What you see in the table are the net spin moments per atom of 8 crystals that contain iron, calculated with PW91 using GPAW. We took the structures as relaxed with PBEsol and did not relax them again. The mean atomic mass is just the formula's atomic masses averaged, so it is not an output of the calculations.

| crystal | mean atomic mass (u) | net moment per atom (μB) |
|---|---|---|
| Fe3NiO6 (R3) | 32.22 | 0.538 |
| Fe4CoNi (Pm) | 56.83 | 2.017 |
| Be2Fe (P6_3/mmc) | 24.62 | 0.572 |
| Fe2CoNiB4 (Pmm2) | 34.07 | 0.161 |
| Fe3C (Pnma) | 44.89 | 1.246 |
| MgFeGe (P-62m) | 50.93 | 0.614 |
| FeNi3 (Cu3Au type) | 57.98 | 1.184 |
| NbFeO4 (Cmmm) | 35.46 | 0.805 |

Of all the crystals here, Fe4CoNi has the largest net spin moment per atom, at 2.017 μB, and Fe2CoNiB4 has the smallest, at 0.161 μB. If you sort by net spin moment per atom, the mean atomic mass tends to climb along with it. It is a tendency, not a strict rule. Not every pair fits. For Be2Fe the net spin moment per atom is 0.572 μB and for Fe2CoNiB4 it is 0.161 μB, so Be2Fe is ahead there. Its mean atomic mass, however, is lower: 24.62 u for Be2Fe, 34.07 u for Fe2CoNiB4.